Computed density of states near the Fermi level and mean nearest-neighbour distance across films with (11-20) faces

The table below lists the density of states near the Fermi level and mean nearest-neighbour distance of 14 films with (11-20) faces, all calculated with PBEsol in SIESTA 5.4.2.

```
crystal	crystal structure	film	DOS within 0.2 eV of the Fermi level (states/eV per atom)	mean nearest-neighbour distance (Å)
Si3C(11-20)	R3m	6.8 Å	0.334	2.000
BaSi2(11-20)	CdI2 type	8.2 Å	0.383	2.743
GaCuTe2(11-20)	R-3m	8.1 Å	0.419	2.670
NiTeSe(11-20)	P3m1	3.7 Å	0.431	2.369
Al3NiCu(11-20)	P3m1	4.1 Å	0.477	2.435
TaP(11-20)	WC type	10.0 Å	0.481	2.483
S(11-20)	Pm-3m	16.0 Å	0.484	2.475
ZrTiN2(11-20)	P-6m2	6.2 Å	0.574	2.043
Al2Ni3Sn(11-20)	–	8 Å, Sn at the surface	0.733	2.445
CoNiAs2(11-20)	P-3m1	5.4 Å	0.781	2.287
TiBeB(11-20)	P-6m2	6.6 Å	0.796	2.005
NiCu(11-20)	R-3m	6.3 Å	1.070	2.398
TiCu(11-20)	–	8 Å, Ti at the surface	1.098	2.431
Y(11-20)	hcp	9.0 Å	1.981	3.418
```

A plot of the mean nearest-neighbour distance against the density of states near the Fermi level would show the points scattered without a clear trend. The density of states near the Fermi level ranges from 0.334 states/eV per atom for Si3C(11-20) up to 1.981 states/eV per atom for Y(11-20).